## Mean nearest-neighbour distance and formation energy for a set of crystals of space group P4/mbm

Below are the mean nearest-neighbour distance and formation energy of 9 crystals of space group P4/mbm. The values are results of PET-OMat-S calculations carried out with UPET.

```
crystal	mean nearest-neighbour distance (Å)	formation energy (eV/atom)
Ta2CrB2	2.18	-0.71
Ta3Be2	2.38	-0.18
Al2Mo3	2.55	0.02
Lu2AgGe2	2.72	-0.66
Sc2Au2Sn	2.86	-0.77
La2InCu2	2.89	-0.34
CsGeI3	3.22	-0.95
CsSnI3	3.34	-1.08
CsPbI3	3.38	-1.15
```

Crystals with a larger mean nearest-neighbour distance mostly have a lower formation energy. The trend is broken by Al2Mo3 and Ta2CrB2. With 2.55 Å, Al2Mo3 has a larger mean nearest-neighbour distance than Ta2CrB2 with 2.18 Å, but the formation energy of Al2Mo3 (0.02 eV/atom) is higher than that of Ta2CrB2 (-0.71 eV/atom). In the series CsGeI3 -0.95 eV/atom, CsSnI3 -1.08 eV/atom, CsPbI3 -1.15 eV/atom, one element is replaced by the next one down its group, and the formation energy decreases at every step.